Calculated Fermi velocity and minimum optical phonon frequency for crystals that contain nitrogen

The table holds the Fermi velocity and minimum optical phonon frequency of 12 crystals that contain nitrogen. All values are my own calculations with optB88-vdW, run in CP2K 2026.2.

```
crystal  structure  mean Fermi velocity (×10⁵ m/s)  min. optical phonon at Γ (cm⁻¹)
VN         WC type                           2.470                           534.37
MoN        WC type                           5.983                           465.52
TiTaN2       P-3m1                           3.386                           187.08
NbMoN2       P-6m2                           4.680                           173.43
ZrHfCN        P3m1                           5.171                           154.87
ZrNbN2      P4/mmm                           8.105                           152.99
HfVN2        P-6m2                           3.104                           147.33
ZrTaN2       P-3m1                           4.865                           144.62
TaN      NiAs type                           4.727                           142.54
Ta2CN        P-6m2                           3.912                           123.52
HfWCN       P4/mmm                           6.195                            93.50
HgSiBiN       P3m1                           2.854                            33.27
```

The minimum optical phonon frequency ranges from 33.27 cm⁻¹ for HgSiBiN to 534.37 cm⁻¹ for VN. Knowing the minimum optical phonon frequency of a crystal in this table tells me little about its Fermi velocity. ZrHfCN and ZrNbN2 are almost equal in minimum optical phonon frequency, at 154.87 cm⁻¹ and 152.99 cm⁻¹. Their Fermi velocities, 5.171 ×10⁵ m/s and 8.105 ×10⁵ m/s, are not.